The table lists the maximum gap near the Fermi level and defect formation energy of 13 sulfur vacancies, all calculated with PBE in VASP.

| crystal | crystal structure | defect | max. gap near the Fermi level (eV) | defect formation energy (eV) |
|---|---|---|---|---|
| SnS2 | I-42d | S vacancy, cell of 29 atoms | 1.7 | 0.5 |
| ZrSn3S8 | R-3m | S vacancy (next to 3 Sn), cell of 23 atoms | 0.5 | 0.9 |
| Al2S3 | P6_1 | S vacancy (site 2 of 3), cell of 29 atoms | 2.3 | 1.0 |
| BiSb3Te3S3 | – | S vacancy (next to 1 Bi and 2 Sb), sheet, cell of 19 atoms | 0.4 | 1.2 |
| GaS | – | S vacancy, sheet, cell of 35 atoms | 1.0 | 1.5 |
| SiGe3S8 | C2 | S vacancy (site 2 of 4), cell of 23 atoms | 1.5 | 1.8 |
| Zn2CdS3 | P3m1 | S vacancy (site 4 of 6), cell of 35 atoms | 1.6 | 2.0 |
| Pb7SeS6 | C2/m | S vacancy (site 2 of 3), cell of 27 atoms | 0.4 | 2.1 |
| NbReWS6 | – | S vacancy (next to 2 Nb and 1 W), sheet, cell of 26 atoms | 1.0 | 2.7 |
| Zn7HgSe2S6 | Cm | S vacancy (site 6 of 6), cell of 31 atoms | 1.4 | 3.4 |
| Al5AgS8 | F-43m | S vacancy (next to 4 Al), cell of 27 atoms | 1.2 | 3.4 |
| Zn5CdS6 | P3m1 | S vacancy (site 1 of 6), cell of 35 atoms | 1.6 | 3.5 |
| Hf3TeS5 | – | S vacancy (site 4 of 5), sheet, cell of 26 atoms | 0.7 | 3.7 |

Sorting the crystals by maximum gap near the Fermi level did not bring the defect formation energies into any clear order.